This table records the work function and net spin moment per atom calculated for 8 films with (0001) faces. VASP was used with LDA throughout. Before these calculations, all structures had been relaxed with PBEsol.

| crystal | crystal structure | film | work function (eV) | net moment per atom (μB) |
|---|---|---|---|---|
| VGe2(0001) | P6_222 | 6.6 Å | 4.53 | 0.2 |
| Ni(0001) | hcp | 22.1 Å | 5.49 | 0.6 |
| CoRu(0001) | – | 9 Å, Co at the surface | 5.00 | 0.7 |
| Co3Si(0001) | P6_3/mmc | 7.9 Å | 5.24 | 0.8 |
| Fe2O3(0001) | R-3c | 6.6 Å | 4.72 | 0.9 |
| CrSn2(0001) | P6_422 | 7.4 Å | 4.39 | 1.0 |
| Fe3Ge(0001) | P6_3/mmc | 4.2 Å | 5.09 | 1.5 |
| Fe3Sn(0001) | P6_3/mmc | 8.5 Å | 4.85 | 1.6 |

In this set of crystals, the work function gave no clear indication of the net spin moment per atom. Averaged over the 3 crystals that contain iron, the net spin moment per atom was 1.3 μB. For the rest it was 0.7 μB.